We report calculated formation energy, density and mean nearest-neighbour distance for 9 crystals that contain sulfur. Calculations used LDA in CP2K 2026.2. The mean atomic mass is not a calculated quantity. It follows directly from the chemical formula. The densities reported here are likely slightly high, since LDA usually gives volumes slightly below measured ones.

| crystal | structure | mean atomic mass (u) | formation energy (eV/atom) | density (g/cm³) | mean nearest-neighbour distance (Å) |
|---|---|---|---|---|---|
| Zr4SeC2S | P-6m2 | 62.5 | -1.4760 | 6.8 | 2.395 |
| Mg5TeSeS3 | Imm2 | 42.4 | -1.2302 | 2.8 | 2.502 |
| ZrHgS3 | R-3c | 77.6 | -1.0501 | 6.0 | 2.469 |
| Mo2TeS3 | P-3m1 | 69.3 | -0.8178 | 6.1 | 2.447 |
| AlPS4 | I222 | 31.0 | -0.6821 | 2.3 | 2.082 |
| Sn4Se3S5 | R3m | 72.7 | -0.4173 | 5.1 | 2.587 |
| Co2Sb2PS | Pm | 70.7 | -0.3958 | 7.3 | 2.300 |
| Hg4SeS3 | Cm | 122.2 | -0.2485 | 7.9 | 2.535 |
| CdCu3S4 | P4mm | 53.9 | -0.1119 | 4.9 | 2.313 |

Hg4SeS3 has the highest density in the table (7.9 g/cm³), and AlPS4 has the lowest density (2.3 g/cm³). A higher mean atomic mass is mostly accompanied by a higher density. For Sn4Se3S5 and Zr4SeC2S the trend does not hold: Sn4Se3S5 has the higher mean atomic mass (72.7 u, 62.5 u for Zr4SeC2S), and its density of 5.1 g/cm³ is lower than the 6.8 g/cm³ of Zr4SeC2S. Sn4Se3S5 is the less dense of the two even though its atoms are heavier. The reason is volume: its volume per atom is 23.61 Å³, compared with 15.16 Å³ for Zr4SeC2S, and density equals mean atomic mass divided by volume per atom.